For 16 films with (10-10) faces, density of states near the Fermi level, mean nearest-neighbour distance and work function were calculated with PBEsol using VASP 6.6.1. The results are tabulated below.

```
crystal            crystal structure                     film  DOS within 0.2 eV of the Fermi level (states/eV per atom)  mean nearest-neighbour distance (Å)  work function (eV)
Ta6Nb3P2N7(10-10)                  –   14 Å, P at the surface                                                       0.35                                2.130                 4.9
HfMoP(10-10)                   P-62m                   17.8 Å                                                       0.48                                2.540                 4.0
Hf(10-10)                          –  11 Å, Hf at the surface                                                       1.26                                3.052                 4.0
HfTa2C3(10-10)                 P-3m1                   11.0 Å                                                       0.29                                2.111                 4.5
MoP(10-10)                 NiAs type                    5.5 Å                                                       0.75                                2.396                 4.8
MgInPtSi(10-10)                    –   7 Å, In at the surface                                                       0.43                                2.556                 4.3
CuBi(10-10)                NiAs type                   15.0 Å                                                       0.33                                2.635                 4.1
ZnCoTe2(10-10)                 P-3m1                   10.9 Å                                                       0.52                                2.579                 4.7
CoCu(10-10)                    P-3m1                    6.5 Å                                                       0.81                                2.410                 4.8
Cu5W(10-10)                   P6_322                    3.9 Å                                                       0.54                                2.434                 4.2
IrRu(10-10)                    P-3m1                    7.0 Å                                                       1.21                                2.592                 5.3
WMo2(10-10)                CdI2 type                   15.4 Å                                                       0.63                                2.628                 4.2
NiTe2(10-10)               CdI2 type                   16.6 Å                                                       0.54                                2.519                 4.8
VCrSe2(10-10)                  P-3m1                    6.3 Å                                                       0.85                                2.452                 4.6
Ta6Ga2InC3(10-10)                  –   8 Å, In at the surface                                                       0.56                                2.308                 4.3
ZnAl2(10-10)               CdI2 type                   14.5 Å                                                       0.33                                2.704                 4.2
```

The density of states near the Fermi level varies without clear regard to the work function. Hf(10-10) has the highest density of states near the Fermi level in the table, 1.26 states/eV per atom. The lowest density of states near the Fermi level, 0.29 states/eV per atom, belongs to HfTa2C3(10-10). The mean density of states near the Fermi level is 0.40 states/eV per atom for the 3 crystals that contain tantalum and 0.67 states/eV per atom for the remainder.